The lattice thermal conductivity at 300 K and volume per atom shown below were not measured but calculated, with PET-OMat-S in UPET, for 17 crystals that contain oxygen. We should keep in mind that the mean atomic mass is fixed by the formula and is therefore not a calculated result.

```
crystal           mean atomic mass (u)  lattice thermal conductivity at 300 K (W/(m K))  volume per atom (Å³)
GeSnO4 (Cmmm)                     42.6                                             24.2                  11.2
HfSn3O8 (C2/m)                    55.2                                             19.7                  12.7
Mg2SnO4 (Imma)                    33.0                                             18.9                  12.0
ZnGa2O4 (spinel)                  38.4                                             18.2                  10.8
Hf3SnO8 (Immm)                    65.2                                             16.8                  12.7
HfSnO4 (I4_1md)                   60.2                                             16.1                  12.7
SiSn3O8 (C2/m)                    42.7                                             14.8                  11.3
ZnIn2O4 (spinel)                  51.3                                             13.6                  13.2
GaInCdO4 (Imma)                   51.6                                              8.7                  13.2
Ca2SnO4 (Pbam)                    37.6                                              8.2                  13.5
Cd2SnO4 (Imma)                    58.2                                              7.3                  14.7
KScO2 (R-3m)                      29.0                                              7.2                  14.1
SbO2 (C2/c)                       51.3                                              6.7                  13.4
ZrO2 (Pca2_1)                     41.1                                              6.5                  11.6
TiGeO4 (Pmn2_1)                   30.7                                              6.4                  10.2
Cd2SnO4 (Pbam)                    58.2                                              4.6                  13.3
ZrO2 (P4_2/nmc)                   41.1                                              3.8                  11.6
```

If we sort the table by lattice thermal conductivity at 300 K, GeSnO4 comes out on top with 24.2 W/(m K), and ZrO2 (P4_2/nmc) sits at the bottom with 3.8 W/(m K). It is worth checking whether the lattice thermal conductivity at 300 K and the volume per atom are related, but in this table there is no clear connection between them. Among the crystals listed, 3 contain hafnium. Their lattice thermal conductivity at 300 K averages 17.5 W/(m K), compared with 10.7 W/(m K) for the others.